Crystals of space group Pmm2: calculated volume per atom and density

Calculations with PBEsol in CP2K have given us the volume per atom and density of 12 crystals of space group Pmm2, which are set out in the table below. No calculation stands behind the mean atomic mass, which we obtained from the formula of each crystal.

\begin{tabular}{lrrr}
\hline
crystal & volume per atom (Å³) & density (g/cm³) & mean atomic mass (u) \\
\hline
ZnPdPb2 & 23.90 & 10.18 & 147 \\
HfTi2Pb3O9 & 13.16 & 8.74 & 69 \\
AlIn3SbAsP2 & 27.41 & 4.77 & 79 \\
TiMoSi2 & 14.40 & 5.76 & 50 \\
HfVMo2N4 & 9.86 & 10.05 & 60 \\
HgPbTeSe & 37.70 & 6.77 & 154 \\
Ru2AsTe & 18.13 & 9.27 & 101 \\
Cu5PdSn2 & 14.64 & 9.38 & 83 \\
NiCu5Sn2 & 14.06 & 9.06 & 77 \\
In3Sb & 26.70 & 7.25 & 117 \\
Al4Ni2IrRu & 12.67 & 8.50 & 65 \\
KLaZr2O6 & 14.08 & 5.38 & 46 \\
\hline
\end{tabular}

Among these crystals, HgPbTeSe has the largest volume per atom, at 37.70 Å³, while HfVMo2N4 has the smallest, at 9.86 Å³. Looking across the table, the mean atomic mass and the volume per atom mostly move together, so that a higher mean atomic mass usually comes with a larger volume per atom. This tendency does not hold everywhere. HfTi2Pb3O9 has a higher mean atomic mass than TiMoSi2 (69 u against 50 u), yet its volume per atom of 13.16 Å³ is smaller than the 14.40 Å³ of TiMoSi2.